Calculations with PBEsol in ABINIT have given us the mean nearest-neighbour distance, minimum direct gap and density of 10 crystals that contain strontium, which are set out in the table below. The column for mean atomic mass is derived from the formulas alone and required no calculation.

```
crystal                    mean atomic mass (u)  mean nearest-neighbour distance (Å)  minimum direct gap (eV)  density (g/cm³)
BaSrHf2O6 (I-42m)                         67.79                                 2.20                      3.9            8.092
SrCaHf2O6 (P4/mmm)                        58.07                                 2.20                      4.0            7.117
SrTi2PbO6 (I-42m)                         48.65                                 2.09                      2.0            6.797
Sr2ScTaO6 (R-3)                           49.71                                 2.10                      3.6            6.404
SrSnO3 (cubic perovskite)                 50.87                                 2.20                      2.1            6.284
SrGaGeH (P3m1)                            57.75                                 2.11                      0.4            5.169
SrMoSnO6 (P312)                           44.25                                 2.01                      2.1            5.116
Sr2YTaF12 (C222)                          42.07                                 2.11                      4.6            5.014
SrTe (rock salt)                         107.61                                 3.30                      2.3            4.957
SrSnB2O6 (R-3)                            32.39                                 1.56                      4.3            4.523
```

There is a general tendency for the mean atomic mass to be higher where the mean nearest-neighbour distance is larger, even if not every crystal follows it. This tendency does not hold everywhere. Sr2YTaF12 has a larger mean nearest-neighbour distance than SrTi2PbO6 (2.11 Å against 2.09 Å), yet its mean atomic mass of 42.07 u is lower than the 48.65 u of SrTi2PbO6. Of all the entries, SrTe shows the largest mean nearest-neighbour distance, namely 3.30 Å, and SrSnB2O6 the smallest, namely 1.56 Å.